# Table of calculated degree of spin polarisation near the Fermi level and net spin moment per atom for crystals that contain chromium

For 7 crystals that contain chromium, the degree of spin polarisation near the Fermi level and net spin moment per atom given in the table were obtained from PW91 calculations performed with SIESTA 5.4.2. Unlike the other columns, the mean atomic mass was obtained from the formula rather than from the calculations.

| crystal | structure | degree of spin polarisation (%) | net moment per atom (μB) | mean atomic mass (u) |
|---|---|---|---|---|
| Cr2TeSe | P-3m1 | 93 | 2.00 | 78 |
| TaCrN2 | Imm2 | 68 | 0.21 | 65 |
| CrTlS2 | R3m | 53 | 0.72 | 80 |
| Cr3S4 | C2/m | 47 | 1.41 | 41 |
| ZnCrFeNi | P4mm | 23 | 1.72 | 58 |
| CrFeNiCu | P4mm | 17 | 0.75 | 58 |
| CrSi2 | fluorite | 2 | 0.96 | 36 |

In general, a higher degree of spin polarisation near the Fermi level goes along with a higher mean atomic mass in this set. Not all pairs follow the trend. For Cr3S4, the degree of spin polarisation near the Fermi level is higher than for CrFeNiCu (47 % against 17 %), while the mean atomic mass of Cr3S4 (41 u) is lower than that of CrFeNiCu (58 u). Among the crystals in the table, Cr2TeSe has the highest degree of spin polarisation near the Fermi level (93 %), whereas CrSi2 has the lowest (2 %).